The following 6 crystals that contain selenium were calculated with SCAN+rVV10. The program was VASP. The table shows their band gaps. Each structure had first been relaxed with a different method, HSE06+D3. The column for mean atomic mass is taken from the formula alone, not from the calculations.

| crystal | structure | mean atomic mass (u) | band gap (eV) |
|---|---|---|---|
| Bi4TeSe3S2 | Cm | 126.5 | 0.5 |
| Zr3SeS5 | R3 | 57.0 | 1.2 |
| Bi2Se2S | R-3m | 121.6 | 0.5 |
| Se2C | Pbcn | 56.7 | 2.5 |
| Bi4Te3SeS2 | Cm | 136.2 | 0.4 |
| Bi2TeSeS | C2/m | 131.3 | 0.5 |

On the whole, the mean atomic mass is lower where the band gap is larger. This is a tendency, not a law. We may divide the table into two groups. The 3 crystals that contain tellurium have a mean band gap of 0.5 eV. The others have one of 1.4 eV. The band gap spans a range from 0.4 eV for Bi4Te3SeS2 to 2.5 eV for Se2C.